The table lists distance to the site's neighbours and change in volume per atom for 8 point defects in crystals that contain tellurium. All values were calculated with rev-vdW-DF2 in VASP 6.6.1.

```
crystal      crystal structure                      defect  mean distance to neighbours (Å)  change in volume (%)
Te                      P3_121                      3.7% I                            3.111                 1.990
Ti3MoTe4Se4               P3m1                      25% Bi                            3.063                 0.150
W3MoTe4S4                 P3m1                    8.33% Bi                            2.890                −0.049
WMoTeSe3                  P3m1                     16.7% I                            2.856                 2.948
TaWTe2Se2                 P3m1                       25% I                            2.850                −0.105
GeSb2Te3S                  R3m   P-doped, cell of 28 atoms                            2.840                −1.147
Mo4Te5S3                    Cm  Sb-doped, cell of 24 atoms                            2.750                 0.220
PtTeSe                    P3m1  Al-doped, cell of 27 atoms                            2.649                 1.003
```

In this table, the change in volume per atom does not clearly track the distance to the site's neighbours. The table can be split by whether the crystals contain sulfur. The 3 that do have a mean change in volume per atom of −0.325 %. The others have a mean of 1.197 %. WMoTeSe3 with 16.7% I has the largest change in volume per atom in the table, 2.948 %. P-doped GeSb2Te3S has the smallest change in volume per atom, −1.147 %.